The 8 crystals that contain phosphorus in the table come with their bulk modulus, volume per atom and elastic constant C33. These are PBEsol results from Quantum ESPRESSO.

```
crystal	bulk modulus (GPa)	volume per atom (Å³)	C33 (GPa)
AlGa2Sb2P (I-4m2)	61	25.7	95.4
Al2GaP2N (I-4m2)	109	16.3	127.1
AlInAsP (P3m1)	69	24.1	140.9
AlIn3P4 (P3m1)	71	24.0	142.0
Ga2BP3 (I-4m2)	105	17.0	191.3
InBP2 (P-4m2)	101	17.5	201.6
Al2PN (R3m)	113	14.9	272.0
B2SbP (R3m)	129	14.6	319.9
```

The crystal ranked first in volume per atom is ranked last in bulk modulus, and this holds all the way down the list. Among the entries, 3 contain boron. Their volume per atom averages 16.4 Å³, while the other crystals average 21.0 Å³.